The following table summarises ionisation energy, electron affinity and band gap for 6 single layers that contain tellurium. The values were computed in ABINIT at the PBE level. The crystal structures had been relaxed beforehand with PBEsol.

```
crystal  ionisation energy (eV)  electron affinity (eV)  band gap (eV)
In2Te3                      4.8                    4.09           0.70
Sb2Te3                      4.8                    4.03           0.77
Bi2Te3                      5.2                    4.11           1.11
WMoTe4                      4.7                    3.55           1.17
WTe2                        4.7                    3.46           1.23
InTe                        5.0                    3.71           1.29
```

A general tendency is seen: as the ionisation energy becomes higher, the electron affinity mostly becomes larger too. The tendency does not hold for InTe compared with In2Te3. With ionisation energy values of 5.0 eV and 4.8 eV, their electron affinities are 3.71 eV and 4.09 eV, so the electron affinity of InTe is smaller. At the ends of the range of the electron affinity stand Bi2Te3 (4.11 eV) and WTe2 (3.46 eV).